Calculated product of resistivity and mean free path and c-axis Drude plasma energy for elemental crystals

Using Quantum ESPRESSO with PBE, product of resistivity and mean free path and c-axis Drude plasma energy were calculated for 10 elemental crystals. The table gives the results.

```
crystal,resistivity × mean free path (×10⁻¹⁶ Ω m²),c-axis Drude plasma energy (eV)
Mg (hcp),9.343,8.13
Ti (P6/mmm),16.309,2.98
Sn (hcp),7.185,10.11
Tc (hcp),4.911,9.13
Hf (hcp),13.830,4.27
La (P6_3/mmc),11.448,4.18
Co (hcp),6.182,6.85
Al (I4_1/amd),4.810,13.19
Zn (hcp),9.359,10.11
Ru (hcp),4.666,9.29
```

The c-axis Drude plasma energy ranges from 2.98 eV for Ti to 13.19 eV for Al. The c-axis Drude plasma energy mostly runs against the product of resistivity and mean free path here, with some exceptions. Zn and Co go against this: Zn has the larger product of resistivity and mean free path (9.359 ×10⁻¹⁶ Ω m² against 6.182 ×10⁻¹⁶ Ω m²), yet its c-axis Drude plasma energy is higher, 10.11 eV against 6.85 eV. A further exception: Sn has the larger product of resistivity and mean free path (7.185 ×10⁻¹⁶ Ω m² against 4.911 ×10⁻¹⁶ Ω m² for Tc), but its c-axis Drude plasma energy (10.11 eV) is higher than the 9.13 eV of Tc.